**Band gaps of crystals of two elements**

For 7 crystals of two elements, the band gaps were calculated with r2SCAN+rVV10 using the unnamed code, and the results are collected in the table below. Unlike the other columns, the mean atomic mass is taken from the formula rather than from the calculations.

| crystal | mean atomic mass (u) | band gap (eV) |
|---|---|---|
| CdF2 (fluorite) | 50 | 3.8 |
| Sb2O3 (Fd-3m) | 58 | 3.4 |
| MnF2 (CdI2 type) | 31 | 2.2 |
| TiS2 (P-3m1) | 37 | 0.1 |
| NiTe2 (P-3m1) | 105 | 0.0 |
| PdAl (CsCl type) | 67 | 0.0 |
| AlIr (CsCl type) | 110 | 0.0 |

As a rule, though not without exceptions, the crystals with a larger band gap are those with a lower mean atomic mass. One departure from the trend involves CdF2 and MnF2. The band gap is 3.8 eV for CdF2 and 2.2 eV for MnF2, whereas the mean atomic mass is 50 u and 31 u respectively, so the mean atomic mass of CdF2 is higher despite its larger band gap.